### Formation energy and mean nearest-neighbour distance of crystals of three elements

We calculate the formation energy and mean nearest-neighbour distance of 10 crystals of three elements with PBEsol, running the unnamed code, and collect the results in this table. The calculations do not produce the mean atomic mass. We compute it from the formula.

```json
[
  {"crystal": "HfRhBi", "structure": "half-Heusler", "formation energy (eV/atom)": -0.66, "mean nearest-neighbour distance (Å)": 2.746, "mean atomic mass (u)": 163.46},
  {"crystal": "SnPb4Se5", "structure": "R-3m", "formation energy (eV/atom)": -0.52, "mean nearest-neighbour distance (Å)": 3.028, "mean atomic mass (u)": 134.24},
  {"crystal": "MnCd3Te4", "structure": "Pmm2", "formation energy (eV/atom)": -0.27, "mean nearest-neighbour distance (Å)": 2.740, "mean atomic mass (u)": 112.82},
  {"crystal": "Ta3AlCo8", "structure": "R3m", "formation energy (eV/atom)": -0.27, "mean nearest-neighbour distance (Å)": 2.444, "mean atomic mass (u)": 86.77},
  {"crystal": "Ga3In5Ni4", "structure": "P-43m", "formation energy (eV/atom)": -0.18, "mean nearest-neighbour distance (Å)": 2.558, "mean atomic mass (u)": 84.84},
  {"crystal": "Zn2Sn3O5", "structure": "I4/mmm", "formation energy (eV/atom)": -1.08, "mean nearest-neighbour distance (Å)": 2.066, "mean atomic mass (u)": 56.69},
  {"crystal": "MnNiSi", "structure": "P6_3/mmc", "formation energy (eV/atom)": -0.48, "mean nearest-neighbour distance (Å)": 2.344, "mean atomic mass (u)": 47.24},
  {"crystal": "KPrH2", "structure": "P-3m1", "formation energy (eV/atom)": -0.17, "mean nearest-neighbour distance (Å)": 2.541, "mean atomic mass (u)": 45.51},
  {"crystal": "LaAl2N3", "structure": "P-3m1", "formation energy (eV/atom)": -0.97, "mean nearest-neighbour distance (Å)": 2.168, "mean atomic mass (u)": 39.15},
  {"crystal": "ZrTi3N4", "structure": "Cmmm", "formation energy (eV/atom)": -1.88, "mean nearest-neighbour distance (Å)": 2.125, "mean atomic mass (u)": 36.36}
]
```

The mean nearest-neighbour distance ranges from 2.066 Å for Zn2Sn3O5 to 3.028 Å for SnPb4Se5. A larger mean nearest-neighbour distance generally goes with a higher mean atomic mass in this table. Compare KPrH2 with Zn2Sn3O5: KPrH2 has a larger mean nearest-neighbour distance (2.541 Å against 2.066 Å), and still its mean atomic mass is lower (45.51 u against 56.69 u).